## Calculated outward shift of the neighbours and defect formation energy of point defects in crystals that contain oxygen

Below are the outward shift of the neighbours and defect formation energy of 15 point defects in crystals that contain oxygen. The values are results of LDA calculations carried out with VASP.

```
crystal    crystal structure                                                                  defect  mean outward shift of neighbours (Å)  defect formation energy (eV)
MgZnO2                  P3m1  Zn vacancy, +1.5% biaxial strain in the (0001) plane, cell of 35 atoms                                 0.277                          6.09
Zr3NbO8                 Pmm2                              Zr vacancy (site 2 of 2), cell of 23 atoms                                 0.216                          9.06
SnSiO4               P-42_1m                                            Si vacancy, cell of 23 atoms                                 0.156                         14.58
HfO2                P4_2/mnm                                            Hf vacancy, cell of 23 atoms                                 0.148                          6.75
SrTiO3      cubic perovskite                                            Ti vacancy, cell of 39 atoms                                 0.069                         15.79
TiNbO4               P-42_1m                     O vacancy (next to 1 Nb and 2 Ti), cell of 23 atoms                                 0.060                          6.56
Al2CoO4               spinel                                            Co vacancy, cell of 27 atoms                                 0.057                          1.93
Ba2CaOsO6              Fm-3m                                     Ca-on-Ba antisite, cell of 30 atoms                                -0.034                          0.86
Ta2O5                     Cm                              O vacancy (site 8 of 11), cell of 41 atoms                                -0.040                          5.58
LiLa4CuO8               Cmmm                     O vacancy (next to 1 Cu and 1 Li), cell of 27 atoms                                -0.056                          3.01
Hf2TiNbO8               Pmmm                       Ti-on-Hf antisite (site 1 of 2), cell of 36 atoms                                -0.087                          1.05
GeSnO4                  Cmmm                     O vacancy (next to 1 Ge and 2 Sn), cell of 23 atoms                                -0.104                          4.38
Bi2TeO2               I4/mmm                                     Te-on-Bi antisite, cell of 25 atoms                                -0.119                          1.73
Al4GaCuO8              F-43m                     O vacancy (next to 3 Al and 1 Cu), cell of 27 atoms                                -0.208                          5.51
SiO2                  P3_121                                             O vacancy, cell of 26 atoms                                -0.311                          1.07
```

- The highest defect formation energy in the table is that of the Ti vacancy in SrTiO3, 15.79 eV, and the lowest is that of the Ca-on-Ba antisite in Ba2CaOsO6, 0.86 eV.
- A higher defect formation energy usually goes together with a larger outward shift of the neighbours in this table.
- One exception is the O vacancy in Al4GaCuO8. Its defect formation energy is higher than that of the Ca-on-Ba antisite in Ba2CaOsO6 (5.51 eV against 0.86 eV), but its outward shift of the neighbours, -0.208 Å, is smaller than that of the Ca-on-Ba antisite in Ba2CaOsO6, -0.034 Å.
- The Ti vacancy in SrTiO3 and the Zn vacancy in MgZnO2 form another exception. Although the Ti vacancy in SrTiO3 has a higher defect formation energy than the Zn vacancy in MgZnO2 (15.79 eV and 6.09 eV), the outward shift of the neighbours of the Ti vacancy in SrTiO3 (0.069 Å) is smaller than that of the Zn vacancy in MgZnO2 (0.277 Å).

The defect energies refer to neutral defects, with atoms exchanged with the pure elements.